Computed density, formation energy and mean nearest-neighbour distance in a set of crystals of space group Pnma

Listed here are 8 crystals of space group Pnma together with their density, formation energy and mean nearest-neighbour distance. The values were computed with PBE in VASP 6.6.1. Mean atomic masses follow from the formulas alone and are not part of the computed results.

```
crystal  density (g/cm³)  mean atomic mass (u)  formation energy (eV/atom)  mean nearest-neighbour distance (Å)
LiNiP              4.269                    32                     -0.6862                               2.3597
GaInO3             7.004                    47                     -1.6385                               2.0433
NaAgS              3.711                    54                     -0.5185                               2.5806
Sr2WO5             6.428                    55                     -2.7195                               2.0598
RhSi               7.816                    65                     -0.8098                               2.4287
Sr2Si              3.357                    68                     -0.3673                               3.2085
CaHfTe3            6.424                   120                     -1.0592                               2.9368
Ba2Sb              5.066                   132                     -0.8079                               3.5509
```

- In general, the mean atomic mass is higher where the mean nearest-neighbour distance is larger.
- LiNiP and GaInO3 do not follow the tendency. The mean nearest-neighbour distance is 2.3597 Å for LiNiP and 2.0433 Å for GaInO3, so larger for LiNiP, while the mean atomic mass of LiNiP (32 u) is lower than that of GaInO3 (47 u).
- The mean nearest-neighbour distance ranges from 2.0433 Å for GaInO3 to 3.5509 Å for Ba2Sb.